## Crystals of space group Ima2 and their calculated band gap and volume per atom

Calculated values of the band gap and volume per atom for 7 crystals of space group Ima2 are summarized below. The calculations used r2SCAN as implemented in VASP. The mean atomic mass in the table is not a result of the calculations but follows directly from the formula.

| crystal | mean atomic mass (u) | band gap (eV) | volume per atom (Å³) |
|---|---|---|---|
| In2TeO | 93 | 0.85 | 30.057 |
| Cd2TeSe | 108 | 0.77 | 31.997 |
| Tl2SeS | 130 | 0.60 | 28.113 |
| PbSeS | 106 | 0.21 | 25.551 |
| CoSnPb | 128 | 0.00 | 19.392 |
| HfTaSi | 129 | 0.00 | 17.115 |
| FeSnPb | 127 | 0.00 | 21.471 |

The 3 crystals that contain lead have a mean band gap of 0.07 eV, the others one of 0.55 eV. The band gap and the volume per atom broadly rise together: a larger band gap usually goes with a larger volume per atom. An example that departs from the trend is In2TeO. Its band gap of 0.85 eV lies above the 0.77 eV of Cd2TeSe, yet its volume per atom is smaller: 30.057 Å³ against 31.997 Å³.